### Crystals of space group I4/mmm: Young's modulus, density and elastic constant C44

The table below lists the Young's modulus, density and elastic constant C44 of 14 crystals of space group I4/mmm. All values were calculated with PBE in the unnamed code.

| crystal | Young's modulus (GPa) | density (g/cm³) | C44 (GPa) |
|---|---|---|---|
| In4Cu | 8.9 | 7.36 | 0 |
| Cs2RbI3 | 10.9 | 3.49 | 3 |
| Cs5Ca2As3 | 25.6 | 4.00 | 8 |
| Na4MgTe2Cl2 | 33.4 | 3.09 | 12 |
| K2NiO2 | 37.2 | 2.71 | 12 |
| Y2InSn5 | 51.9 | 7.03 | 30 |
| SnPb6Se7 | 69.0 | 7.63 | 17 |
| YScSn | 94.4 | 5.24 | 33 |
| Ba3Sn2O7 | 155.5 | 6.62 | 54 |
| ZrAl3 | 198.5 | 4.09 | 83 |
| Ba4TaNbAl2O12 | 251.2 | 6.75 | 117 |
| Y2ScAlN4 | 305.9 | 4.98 | 139 |
| Sc3InN4 | 314.7 | 5.34 | 147 |
| Sc3AlN4 | 370.0 | 4.17 | 176 |

The density runs from 2.71 g/cm³ for K2NiO2 up to 7.63 g/cm³ for SnPb6Se7. In this table, the Young's modulus and the density are not related in any clear way. The 4 crystals that contain tin have a mean density of 6.63 g/cm³. For the others, the mean is 4.60 g/cm³.

Keep in mind that PBE usually gives volumes slightly larger than measured, and so densities slightly too low.